Calculations with PBE in GPAW provided the distance to the site's neighbours and maximum gap near the Fermi level for the 13 point defects in crystals that contain selenium in the following table.

```
crystal     crystal structure                                         defect  mean distance to neighbours (Å)  max. gap near the Fermi level (eV)
Te2Se                      C2                      P-doped, cell of 27 atoms                            2.462                                0.27
GeSn2Te2Se               P3m1                     Ga-doped, cell of 24 atoms                            3.134                                0.29
ZrSeS                    Imma                     Cl-doped, cell of 24 atoms                            2.737                                0.32
Cd2HgSeS2                P3m1                     Al-doped, cell of 24 atoms                            2.411                                0.41
ZnCdSeS                   R3m                                        14.3% P                            2.385                                0.77
Zn2TeSe                 P-4m2                      I-doped, cell of 32 atoms                            2.882                                0.82
ZnGa2Se4                  I-4  10% Ge, +3% biaxial strain in the (001) plane                            2.559                                0.86
Ge2SeS                      –                                   25% P, sheet                            2.506                                0.88
KPt2Se3                  R-3m                     Ir-doped, cell of 24 atoms                            2.527                                0.92
InSe                        –              Si-doped, sheet, cell of 36 atoms                            2.447                                1.24
MoSeS                       –                                8.33% Cl, sheet                            2.504                                1.41
Zn8SeS7                    Pm                                       6.25% Al                            2.321                                1.68
ZnBeSe2                 I-42d                     In-doped, cell of 32 atoms                            2.722                                1.69
```

The distance to the site's neighbours and the maximum gap near the Fermi level show no clear relation in this table. The 3 crystals that contain tellurium have a mean distance to the site's neighbours of 2.826 Å, while the others average 2.512 Å. Cl-doped ZrSeS and In-doped ZnBeSe2 have nearly the same distance to the site's neighbours (2.737 Å and 2.722 Å) but clearly different values of maximum gap near the Fermi level (0.32 eV and 1.69 eV). At 3.134 Å, the distance to the site's neighbours of Ga-doped GeSn2Te2Se is the largest in the table, while Zn8SeS7 with 6.25% Al has the smallest, 2.321 Å.